The mean nearest-neighbour distance and density of states near the Fermi level of crystals of space group P-6m2 that contain chlorine

Listed below are 8 crystals of space group P-6m2 that contain chlorine together with their mean nearest-neighbour distance and density of states near the Fermi level, as calculated in VASP at the PBEsol level.

\begin{tabular}{lrr}
\hline
crystal & mean nearest-neighbour distance (Å) & DOS within 0.2 eV of the Fermi level (states/eV per atom) \\
\hline
ScV2N2Cl & 2.0614 & 0.7 \\
Cs2TiPCl & 2.9851 & 0.5 \\
MgNiAsCl & 2.4690 & 1.0 \\
Cs2ZrPCl & 3.0360 & 1.1 \\
LiNbNCl & 2.2978 & 0.5 \\
Na2NCl & 2.3577 & 0.3 \\
LiTaNCl & 2.2984 & 0.5 \\
Cs2SnPCl & 3.0980 & 0.5 \\
\hline
\end{tabular}

The density of states near the Fermi level and the mean nearest-neighbour distance show no obvious connection across these crystals. For the mean nearest-neighbour distance, the extremes are Cs2SnPCl (3.0980 Å) and ScV2N2Cl (2.0614 Å), the former being the largest and the latter the smallest.